Minimum direct gaps of crystals that contain tellurium

I ran PBE calculations in FLEUR for 9 crystals that contain tellurium, and the table gives the resulting minimum direct gaps. All structures had been relaxed with PBEsol first, and the calculations here were done on those. The mean atomic mass was not a result of the calculations but followed from the formula.

\begin{tabular}{lrr}
\hline
crystal & minimum direct gap (eV) & mean atomic mass (u) \\
\hline
K2Te (antifluorite) & 2.32 & 69 \\
Mg3TeSe2 (P3m1) & 1.72 & 60 \\
MgCdTe2 (P-4m2) & 1.53 & 98 \\
MgCdTe2 (P3m1) & 1.39 & 98 \\
K5AgTe3 (P-62m) & 1.23 & 76 \\
Mg2Pb2TeSe3 (R3m) & 1.16 & 103 \\
Cd4TeSe3 (P-43m) & 0.53 & 102 \\
Ge6Te2Se3S (Cm) & 0.32 & 80 \\
Zn2HgTe2Se (I-4m2) & 0.26 & 111 \\
\hline
\end{tabular}

In terms of minimum direct gap, K2Te was at the top with 2.32 eV and Zn2HgTe2Se at the bottom with 0.26 eV. The mean atomic mass and the minimum direct gap tended to move in opposite directions: where the mean atomic mass was higher, the minimum direct gap was mostly smaller. MgCdTe2 (P-4m2) and K5AgTe3 did not fit this. The mean atomic mass of MgCdTe2 (P-4m2) was higher (98 u against 76 u), but its minimum direct gap was larger, 1.53 eV against 1.23 eV. Another exception was Mg2Pb2TeSe3. Its mean atomic mass of 103 u was higher than the 80 u of Ge6Te2Se3S, but its minimum direct gap, 1.16 eV, was larger than the 0.32 eV of Ge6Te2Se3S. Taking only the 5 crystals that contain selenium, I got a mean minimum direct gap of 0.80 eV. The others gave a mean of 1.62 eV.